This table lists the ionisation energy and minimum direct gap of 11 films that contain aluminium. All values were calculated with HSE06 in VASP. The geometry of each crystal was relaxed earlier, using PBEsol.

```
crystal	crystal structure	film	ionisation energy (eV)	minimum direct gap (eV)
LiAlH4(110)	P-43m	5.7 Å	7.89	6.037
AlN(110)	zinc blende	9.3 Å	6.56	4.148
Al5As2P3(11-20)	R3m	3.9 Å	6.36	2.945
AlInP2(11-20)	P3m1	4.0 Å	6.25	2.953
AlP(110)	zinc blende	9.7 Å	6.22	1.992
AlBN2(11-20)	P3m1	4.3 Å	5.73	3.183
AlCuTe2(110)	I-42d	6.4 Å	5.66	0.907
AlGaInAs3(11-20)	P3m1	8.2 Å	5.51	1.992
Al2BiAs(11-20)	R3m	4.2 Å	5.45	2.308
Al5Sb3As2(100)	I-4m2	8.5 Å	5.34	1.708
Al4SbAs3(10-10)	–	14 Å, Sb at the surface	4.85	1.471
```

- The highest ionisation energy belongs to LiAlH4(110) (7.89 eV). The lowest ionisation energy belongs to Al4SbAs3(10-10) (4.85 eV).
- In most cases a larger minimum direct gap goes with a higher ionisation energy.
- Take AlBN2(11-20) and Al5As2P3(11-20). The minimum direct gap of AlBN2(11-20) is larger, 3.183 eV against 2.945 eV. But its ionisation energy is lower, 5.73 eV against 6.36 eV.
- The 5 crystals that contain arsenic have a mean ionisation energy of 5.50 eV. For the others the mean is 6.38 eV.